Calculated band gaps of crystals of space group P-3m1

For 11 crystals of space group P-3m1, the table lists band gaps as calculated at the r2SCAN+D4 level in VASP 6.6.1. All structures used here had first been relaxed with PBEsol. The mean atomic mass needs no calculation. I derived it from the formula of each crystal.

| crystal | band gap (eV) | mean atomic mass (u) |
|---|---|---|
| Sr2MgH6 | 3.297 | 22.8 |
| Mg2ZnO3 | 3.854 | 27.0 |
| SrMg2N2 | 2.446 | 32.8 |
| AlGaCu2O4 | 1.728 | 36.0 |
| ZnCd2O3 | 0.347 | 56.4 |
| Mg3Sb2 | 0.509 | 63.3 |
| BaAg2S2 | 1.341 | 83.4 |
| SrZn2Sb2 | 0.000 | 92.4 |
| BaCd2As2 | 0.787 | 102.4 |
| BaCd2Sb2 | 0.256 | 121.1 |
| Hg3Sb2 | 0.000 | 169.1 |

- Taking only the 4 crystals that contain magnesium, the mean band gap is 2.526 eV, compared with 0.637 eV for all other entries.
- On the whole, the mean atomic mass falls as the band gap rises, though not for every pair.
- The tendency does not hold for BaAg2S2 and ZnCd2O3. Although BaAg2S2 has the larger band gap, 1.341 eV compared with 0.347 eV, its mean atomic mass of 83.4 u is higher than the 56.4 u of ZnCd2O3.